Computed work function and density of states near the Fermi level for films that contain niobium

The following table gives work function and density of states near the Fermi level for 12 films that contain niobium. The values were obtained from PBE calculations performed with CP2K. All calculations start from geometries previously relaxed with PBEsol.

```
crystal	crystal structure	film	work function (eV)	DOS within 0.2 eV of the Fermi level (states/eV per atom)
ZrNb(001)	P2_1/m	22.6 Å	3.444	1.4
TiNbCu2(100)	P2/m	9.6 Å	3.790	1.1
Nb2WMo3(010)	Cmm2	6.8 Å	4.686	1.0
Nb2W(001)	Fmmm	6.9 Å	4.554	1.0
Nb2WMo2(110)	C2/m	12.7 Å	4.186	0.8
TiNbAl2Ru4(10-10)	R-3m	5.0 Å	4.234	0.8
TiNbGe2(010)	Cmmm	9.4 Å	3.872	0.7
Ta2NbC3(001)	Immm	4.7 Å	4.248	0.7
TiTa2Nb2N5(100)	C2/m	10.4 Å	3.380	0.4
Ta2NbN3(10-10)	P-62m	13.5 Å	4.713	0.4
NbC(110)	rock salt	11.0 Å	3.835	0.4
HfTa2Nb2C5(010)	Cm	4.5 Å	3.341	0.3
```

For these crystals, density of states near the Fermi level and work function vary largely independently of one another. Among the crystals listed, Ta2NbN3(10-10) has the largest work function (4.713 eV) and HfTa2Nb2C5(010) the smallest (3.341 eV). Averaged over the 3 crystals that contain tungsten, the work function is 4.475 eV. For the remaining crystals the mean is 3.873 eV.